Using GPAW with PBE, we computed the density of states near the Fermi level and Fermi velocity of 12 crystals of space group P4/mmm. The table gives the values. The structures used here had been relaxed beforehand with PBEsol. Unlike the other columns, the mean atomic mass followed directly from the formula.

```
crystal	mean atomic mass (u)	DOS within 0.2 eV of the Fermi level (states/eV per atom)	mean Fermi velocity (×10⁵ m/s)
Al2PtRh	88	0.402	6.106
FePt	125	0.617	5.213
NbSF2	41	0.465	4.958
NiWSi2	75	0.460	4.801
TiTaSi2	71	0.575	4.197
TiCu	56	1.133	4.040
Nb2CoCu	77	0.739	3.608
CuIr	128	1.482	3.519
TiTaRu2	108	0.769	3.179
TaCo2Rh	100	0.806	3.132
Ti2CoCu	55	1.142	2.740
TiCo2Ag	68	0.619	2.376
```

At the top of the range for Fermi velocity was Al2PtRh with 6.106 ×10⁵ m/s. At the bottom was TiCo2Ag with 2.376 ×10⁵ m/s. There was a general trend in the table for the Fermi velocity to be lower when the density of states near the Fermi level was higher. The trend did not hold for TiCu and TiCo2Ag: TiCu had the higher density of states near the Fermi level (1.133 states/eV per atom, against 0.619 states/eV per atom for TiCo2Ag), but its Fermi velocity, 4.040 ×10⁵ m/s, was higher than that of TiCo2Ag, 2.376 ×10⁵ m/s. Taking only the 4 crystals that contain cobalt gave a mean Fermi velocity of 2.964 ×10⁵ m/s. The other crystals averaged 4.502 ×10⁵ m/s. A similar density of states near the Fermi level did not mean a similar Fermi velocity: FePt had 0.617 states/eV per atom and 5.213 ×10⁵ m/s, TiCo2Ag had 0.619 states/eV per atom and 2.376 ×10⁵ m/s.